The table covers 10 films with (110) faces. Its columns give the ionisation energy and minimum direct gap. Every value comes from a calculation with PBE in VASP 6.6.1.

```
crystal        crystal structure                     film  ionisation energy (eV)  minimum direct gap (eV)
LiBO2(110)                 I-42d                    7.4 Å                     6.5                      5.7
Cs2PtBr6(110)                  –   8 Å, Br at the surface                     6.4                      1.7
BaCl2(110)                     –  10 Å, Ba at the surface                     6.3                      4.8
CsCl(110)              rock salt                   17.5 Å                     5.5                      4.2
InP(110)             zinc blende                   12.6 Å                     5.2                      1.0
CsI(110)               CsCl type                    9.9 Å                     4.9                      3.3
AlSb(110)            zinc blende                   17.6 Å                     4.8                      1.3
Si(110)                  diamond         13.6 Å, H-capped                     4.7                      0.9
SiGe(110)            zinc blende          9.8 Å, H-capped                     4.5                      1.1
Li3As(110)                 Fm-3m                    6.5 Å                     4.2                      0.7
```

- The ionisation energy is highest for LiBO2(110) and lowest for Li3As(110). The values are 6.5 eV and 4.2 eV.
- Where the minimum direct gap is larger, the ionisation energy is mostly higher too.
- Check CsCl(110) and Cs2PtBr6(110) for yourself. CsCl(110) has the larger minimum direct gap (4.2 eV, against 1.7 eV for Cs2PtBr6(110)), yet its ionisation energy (5.5 eV) is lower than that of Cs2PtBr6(110) (6.4 eV).